Calculations with HSE06@PBE in GPAW 26.7.0 give the electron affinity and minimum direct gap for each of the 13 sheets that contain sulfur in the table. The structures used here come from an earlier relaxation with PBEsol.

| crystal | electron affinity (eV) | minimum direct gap (eV) |
|---|---|---|
| Na2SnH6S6 | 2.620 | 3.84 |
| MgAl2S4 | 2.843 | 3.34 |
| BeAl2S4 | 2.994 | 3.04 |
| PtS2 | 4.344 | 2.86 |
| CaAl2S4 | 3.175 | 2.86 |
| HgPSe2S | 3.983 | 2.35 |
| Pt2Se3S | 4.215 | 2.23 |
| Hf4SeS7 | 4.789 | 1.90 |
| Zr2Se3S | 5.165 | 1.72 |
| BiSb3S6 | 4.901 | 1.54 |
| As4Se5S | 4.254 | 1.54 |
| Sb4Se5S | 4.589 | 1.20 |
| HfSn3Se6S2 | 5.627 | 0.96 |

The largest electron affinity belongs to HfSn3Se6S2, at 5.627 eV. The smallest electron affinity belongs to Na2SnH6S6, at 2.620 eV. There is a general trend in the table. When the minimum direct gap is larger, the electron affinity is in most cases smaller. Not every pair follows the tendency. Zr2Se3S has the larger minimum direct gap (1.72 eV, compared with 1.20 eV for Sb4Se5S), yet its electron affinity is larger (5.165 eV, compared with 4.589 eV). The 3 crystals that contain aluminium have a mean electron affinity of 3.004 eV. For the others, the mean is 4.449 eV.